The following data cover 9 elemental crystals. For each crystal they give the bulk modulus and estimated Vickers hardness, calculated with SCC-DFTB in DFTB+.

| crystal | structure | bulk modulus (GPa) | estimated Vickers hardness (GPa) |
|---|---|---|---|
| Si | Cmcm | 85.11 | 7 |
| Si | C2/m | 89.94 | 8 |
| Si | P6_3/mmc | 97.92 | 9 |
| Si | diamond | 97.74 | 9 |
| Si | R-3 | 100.13 | 9 |
| C | P4_32_12 | 464.53 | 78 |
| C | R-3 | 510.82 | 84 |
| C | P6_3/mmc | 531.31 | 86 |
| C | Ia-3 | 542.55 | 89 |

The data show a tendency for the estimated Vickers hardness and the bulk modulus to move together. A crystal with a higher estimated Vickers hardness mostly has a higher bulk modulus. Of the crystals listed, C (Ia-3) has the highest estimated Vickers hardness, at 89 GPa. The lowest estimated Vickers hardness belongs to Si (Cmcm), at 7 GPa. Averaged over the 4 crystals that contain carbon, the estimated Vickers hardness is 84 GPa. For the rest of the table the mean is 8 GPa.